## Transverse speed of sound and Poisson's ratio across crystals that contain aluminium

The table lists the transverse speed of sound and Poisson's ratio of 10 crystals that contain aluminium, calculated with PBE in VASP 6.6.1.

| crystal | transverse speed of sound (km/s) | Poisson's ratio |
|---|---|---|
| Cs2AlAgBr6 (Fm-3m) | 1.1 | 0.382 |
| TaMnAlNi (F-43m) | 2.6 | 0.345 |
| AlGaIn2S6 (R3) | 2.6 | 0.341 |
| BeAl2Ni3 (P-3m1) | 3.1 | 0.339 |
| Al2GaIn3N6 (P31m) | 3.6 | 0.286 |
| YAlIn2N4 (Cmmm) | 3.6 | 0.278 |
| AlGaIn2AsP3 (Cm) | 2.9 | 0.263 |
| Al3InAs3P (Pmm2) | 3.1 | 0.260 |
| Y2ScAlN4 (P2/m) | 4.6 | 0.248 |
| Sc4AlN5 (C2/m) | 6.0 | 0.208 |

The Poisson's ratio is highest for Cs2AlAgBr6 (0.382) and lowest for Sc4AlN5 (0.208). Crystals with a higher Poisson's ratio mostly have a lower transverse speed of sound. One exception: Al2GaIn3N6 has a higher Poisson's ratio than AlGaIn2AsP3 (0.286 against 0.263), while its transverse speed of sound is higher (3.6 km/s against 2.9 km/s). The tendency also fails for YAlIn2N4 and Al3InAs3P. Although the Poisson's ratio of YAlIn2N4 is higher (0.278 against 0.260), its transverse speed of sound is higher (3.6 km/s against 3.1 km/s for Al3InAs3P). Mean Poisson's ratio: 0.255 for the 4 crystals that contain nitrogen, 0.322 for the rest.